Calculated effective electron mass, minimum direct gap and effective hole mass of crystals that contain selenium

For 10 crystals that contain selenium I calculated the effective electron mass, minimum direct gap and effective hole mass with LDA, running the calculations in GPAW 26.7.0. The table lists the results. The geometries were relaxed with PBE+D3(BJ) in a separate step before I ran these calculations. Note on the mean atomic mass: it is derived from the formula, not from the calculations.

```
crystal            mean atomic mass (u)  electron mass (mₑ)  minimum direct gap (eV)  hole mass (mₑ)
Al2SeS (P-6m2)                     41.2               0.484                      2.2             0.5
W4Se3S5 (P3m1)                     94.4               0.523                      1.2             0.9
Y2Bi2Te3Se3 (Cm)                  121.5               0.194                      0.9             0.4
Sn4Se3S5 (P3m1)                    72.7               0.562                      0.9             0.7
Mo4Se3S5 (P3m1)                    65.1               0.656                      0.8             1.0
Sn3Se5S (P3m1)                     87.0               0.259                      0.7             0.6
GaSe (P6_3/mmc)                    74.3               0.091                      0.6             0.2
GeSn3Se4S4 (P3m1)                  72.7               0.429                      0.4             0.8
In2SeS (P-3m1)                     85.2               0.076                      0.4             0.1
BiAsTeSe2 (R3m)                   113.9               0.112                      0.3             0.2
```

As a rule, the effective electron mass is larger where the effective hole mass is larger, though not in every case. Compare W4Se3S5 with Sn4Se3S5. With 0.9 mₑ against 0.7 mₑ, W4Se3S5 has a larger effective hole mass, yet its effective electron mass of 0.523 mₑ is smaller than the 0.562 mₑ of Sn4Se3S5. Of all the crystals here, Mo4Se3S5 has the largest effective electron mass (0.656 mₑ) and In2SeS the smallest effective electron mass (0.076 mₑ).